For 8 crystals of three elements, Quantum ESPRESSO calculations at the optB88-vdW level give the mean nearest-neighbour distance, band gap and density shown below. Unlike the other columns, mean atomic mass is taken from the formula rather than calculated.

```
crystal               mean nearest-neighbour distance (Å)  mean atomic mass (u)  band gap (eV)  density (g/cm³)
Al3As2P (I-4m2)                                      2.44                    44            1.6            3.216
AlIn2P3 (I-4m2)                                      2.48                    58            1.0            3.978
AlGaC (half-Heusler)                                 2.40                    36            0.0            4.250
NbGaBr6 (R-3)                                        2.61                    80            0.6            4.317
ScGaSb2 (P3m1)                                       2.74                    90            0.4            4.517
ZnAlC (half-Heusler)                                 2.30                    35            0.0            4.622
AlIn2As3 (I-4m2)                                     2.58                    80            0.0            4.895
HfTiGe2 (Pmma)                                       2.68                    93            0.0            8.820
```

A larger band gap tends to go with a lower density. ScGaSb2 and AlGaC break the pattern. The band gap of ScGaSb2 is larger (0.4 eV against 0.0 eV), but its density is higher (4.517 g/cm³ against 4.250 g/cm³).